**Table of crystals of space group P-6m2 that contain carbon with longitudinal speed of sound, maximum zone-centre phonon frequency without LO shift, Debye temperature and elastic constant C44**

Each row of the table is one of 10 crystals of space group P-6m2 that contain carbon. The columns give the longitudinal speed of sound, maximum zone-centre phonon frequency without LO shift, Debye temperature and elastic constant C44. These are results of SevenNet-l3i5 calculations in SevenNet 0.13.0.

| crystal | longitudinal speed of sound (km/s) | max. phonon at Γ, no LO shift (cm⁻¹) | elastic Debye temperature (K) | C44 (GPa) |
|---|---|---|---|---|
| MgHfInC | 3.91 | 506 | 261.1 | 16.8 |
| MgZrInC | 4.28 | 496 | 285.0 | 13.9 |
| MgTiInC | 4.67 | 495 | 312.2 | 12.9 |
| NbAlMoC | 6.06 | 522 | 427.9 | 76.9 |
| Mo2AlC | 6.67 | 537 | 454.3 | 54.0 |
| Mo2SiC | 6.34 | 463 | 471.0 | 78.2 |
| Ga2CO | 6.49 | 512 | 472.2 | 78.3 |
| TaMoC2 | 6.53 | 641 | 548.2 | 137.4 |
| WMo2C3 | 7.45 | 716 | 592.2 | 152.6 |
| Ti6VSiC4 | 7.77 | 675 | 597.6 | 61.9 |

WMo2C3 has the highest elastic constant C44, with 152.6 GPa. MgTiInC has the lowest, with 12.9 GPa. Crystals with a higher Debye temperature mostly have a higher elastic constant C44 as well. The tendency does not hold for Ti6VSiC4 and Ga2CO. The Debye temperature of Ti6VSiC4 is 597.6 K, that of Ga2CO is 472.2 K. The elastic constant C44 of Ti6VSiC4 is 61.9 GPa, that of Ga2CO is 78.3 GPa, so it is lower for Ti6VSiC4.